Here we compare 7 single layers in terms of their minimum direct gap and ionisation energy. The values were computed with LDA, using ABINIT.

| crystal | minimum direct gap (eV) | ionisation energy (eV) |
|---|---|---|
| PtO2 | 2.24 | 7.05 |
| HfS2 | 1.89 | 6.40 |
| MoS2 | 1.86 | 6.16 |
| SnO | 3.20 | 5.76 |
| BP | 0.81 | 5.27 |
| SnS | 1.26 | 4.83 |
| SnSe | 1.14 | 4.76 |

The minimum direct gap is largest for SnO (3.20 eV) and smallest for BP (0.81 eV). Crystals with a larger minimum direct gap mostly show a higher ionisation energy too, even if a few do not follow this pattern. A counterexample is provided by SnO and HfS2. With a minimum direct gap of 3.20 eV, SnO lies above HfS2 at 1.89 eV, but its ionisation energy, at 5.76 eV, is lower than the 6.40 eV found for HfS2.